# Electron affinity, ionisation energy and band gap of films with (11-20) faces

Here we have calculated the electron affinity, ionisation energy and band gap for 11 films with (11-20) faces, using PBE as the method and Quantum ESPRESSO as the program, and collected the results in a table.

```
crystal             crystal structure                    film  electron affinity (eV)  ionisation energy (eV)  band gap (eV)
Al2Ga2InAs5(11-20)                R3m                   4.1 Å                    3.63                     5.4           1.73
LaGaO3(11-20)                    R-3c                   5.6 Å                    2.94                     5.8           2.86
HgCdTe2(11-20)                   P3m1                  11.7 Å                    4.30                     5.2           0.86
In5As2P3(11-20)                   R3m                   8.6 Å                    4.07                     5.1           1.02
ScAlN2(11-20)                       –  9 Å, Al at the surface                    2.80                     3.8           0.99
ZnSe(11-20)                  wurtzite                   8.1 Å                    3.80                     5.9           2.06
Sr2NF(11-20)                        –   8 Å, F at the surface                    1.87                     2.4           0.56
NaS(11-20)                   P6_3/mmc                   6.8 Å                    2.88                     4.1           1.27
AlGa2N3(11-20)                   P3m1                   4.8 Å                    4.13                     5.4           1.27
Zn2TeSe(11-20)                   P3m1                   8.4 Å                    3.71                     5.6           1.84
NaBiF4(11-20)                    R-3m                   4.1 Å                    2.49                     6.9           4.38
```

If we sort the table by electron affinity, HgCdTe2(11-20) comes out on top with 4.30 eV, and Sr2NF(11-20) sits at the bottom with 1.87 eV. If we compare the ionisation energy with the electron affinity, no clear pattern appears in these data.